## Results for crystals of two elements: Fermi velocity and density of states near the Fermi level

For 8 crystals of two elements we compute the Fermi velocity and density of states near the Fermi level with PBE in PySCF. The table gives the values. A relaxation with PBE+D3(BJ) precedes these calculations and fixes the structures.

```
crystal,mean Fermi velocity (×10⁵ m/s),DOS within 0.2 eV of the Fermi level (states/eV per atom)
VSe2 (CdI2 type),3.56,0.52
TiSe2 (CdI2 type),4.21,0.31
PtAs2 (I4/mmm),6.88,0.45
PtSb2 (I4/mmm),7.54,0.43
PtPb2 (I4/mmm),7.57,0.60
GaS (NiAs type),7.61,0.30
PtBi2 (I4/mmm),7.87,0.43
PtSn2 (I4/mmm),8.59,0.52
```

The Fermi velocity is highest for PtSn2, at 8.59 ×10⁵ m/s, and lowest for VSe2, at 3.56 ×10⁵ m/s. For these crystals, knowing the density of states near the Fermi level tells us little about the Fermi velocity. Going down the group in the series PtAs2 6.88 ×10⁵ m/s, PtSb2 7.54 ×10⁵ m/s, PtBi2 7.87 ×10⁵ m/s, we see the Fermi velocity increase step by step. For the 5 crystals that contain platinum, the mean Fermi velocity is 7.69 ×10⁵ m/s, compared with 5.13 ×10⁵ m/s for the rest.